## Calculated values of volume per atom, minimum direct gap and density for crystals of three elements

Calculations with HSE06, performed in the unnamed plane-wave code, yield the volume per atom, minimum direct gap and density of the 11 crystals of three elements listed below.

```
crystal   structure  volume per atom (Å³)  minimum direct gap (eV)  density (g/cm³)
Ba4MgO5        I4/m                18.716                     3.67             5.80
Ga3As2N       I-4m2                18.415                     0.25             5.61
ScAuO2     P6_3/mmc                13.822                     3.01             8.23
CdHgS2       Pna2_1                25.738                     1.29             6.08
ZnCdO2       P4/mmm                11.580                     2.71             7.52
HgCdTe2        P3m1                35.371                     0.58             6.67
NaAlTe2       I-42d                34.031                     3.14             3.72
NbAgN2         R-3m                13.351                     1.84             7.11
HfPbO3          R3m                14.440                     4.18             9.97
Hf2N2O       I4/mmm                17.312                     3.39             7.69
Ga3SbAs2      I-4m2                24.867                     0.80             5.35
```

With respect to the volume per atom, the extremes are HgCdTe2 at 35.371 Å³ and ZnCdO2 at 11.580 Å³. Crystals with a higher density tend to have a smaller volume per atom. An exception is HgCdTe2 compared with Ga3As2N. Although HgCdTe2 has the higher density, 6.67 g/cm³ against 5.61 g/cm³, its volume per atom of 35.371 Å³ is larger than the 18.415 Å³ of Ga3As2N. Although HgCdTe2 has the larger volume per atom, it is the denser of the two, because its mean atomic mass, 142.05 u, exceeds that of Ga3As2N, 62.17 u. Density being mean atomic mass divided by volume per atom, this accounts for the difference completely. Of the crystals listed, 5 contain oxygen. Their mean volume per atom is 15.174 Å³, while that of the others is 25.296 Å³.